For each of 7 crystals of three elements, the table records the density, volume per atom and density of states near the Fermi level as calculated with LDA in SIESTA 5.4.2.

```
crystal,structure,density (g/cm³),volume per atom (Å³),DOS within 0.2 eV of the Fermi level (states/eV per atom)
Ni3IrSi4,Pm,8.163,12.221,0.261
TaNbC,P2/m,11.768,13.446,0.337
InCuO2,R3m,6.678,13.078,0.351
Ti3TaSi4,Pm,6.352,14.275,0.453
Hf4ZnSn,C2/m,12.794,19.426,0.534
TiVAs,P4/nmm,6.321,15.214,0.663
SrPdAs,P6_3/mmc,6.611,22.521,0.779
```

A larger volume per atom generally goes with a higher density of states near the Fermi level in this table, with some exceptions. The tendency does not hold for TaNbC and InCuO2. With a volume per atom of 13.446 Å³, TaNbC exceeds InCuO2 (13.078 Å³), while its density of states near the Fermi level of 0.337 states/eV per atom is lower than the 0.351 states/eV per atom of InCuO2. In this table the highest density of states near the Fermi level belongs to SrPdAs (0.779 states/eV per atom) and the lowest to Ni3IrSi4 (0.261 states/eV per atom).